## Crystals that contain fluorine: calculated electronic permittivity, static permittivity and mean nearest-neighbour distance

The following values of electronic permittivity, static permittivity and mean nearest-neighbour distance were obtained from PBE calculations in VASP 6.6.1 for 16 crystals that contain fluorine.

```
crystal                    electronic relative permittivity  static relative permittivity  mean nearest-neighbour distance (Å)
LiPF6 (R-3)                                             1.9                          5.99                               1.6902
CdSnF6 (R-3)                                            2.2                          5.69                               2.0370
LiAgF2 (P3m1)                                           3.1                          9.33                               1.9528
InF3 (ReO3 type)                                        2.1                          5.96                               2.0965
RbZnF3 (cubic perovskite)                               2.5                          8.90                               2.2694
CaF2 (Pmc2_1)                                           2.2                          9.15                               2.2842
Rb2GeF6 (Fm-3m)                                         1.9                          6.05                               2.1199
KMgF3 (cubic perovskite)                                2.1                          6.92                               2.1907
RbAlF4 (P4/mbm)                                         2.0                          7.34                               2.0083
Li2ZrF6 (P-31m)                                         2.3                         10.28                               2.0413
NaScF4 (R-3m)                                           2.4                         16.49                               2.1506
Mg3CdF8 (Pm-3m)                                         2.3                         12.66                               2.2059
MgF2 (P4_2/mnm)                                         2.0                          5.43                               2.0097
Rb2NiF6 (Fm-3m)                                         2.3                          5.37                               2.0923
ScHF2 (P4/mmm)                                          2.8                          9.26                               1.9927
CaCdF4 (P4/mmm)                                         2.5                          8.80                               2.3830
```

Knowing the mean nearest-neighbour distance of a crystal in this table gives no clear indication of its static permittivity. The mean nearest-neighbour distance ranges from 1.6902 Å for LiPF6 to 2.3830 Å for CaCdF4. Although the mean nearest-neighbour distance of CdSnF6 (2.0370 Å) is close to that of Li2ZrF6 (2.0413 Å), their static permittivity differs clearly: 5.69 against 10.28.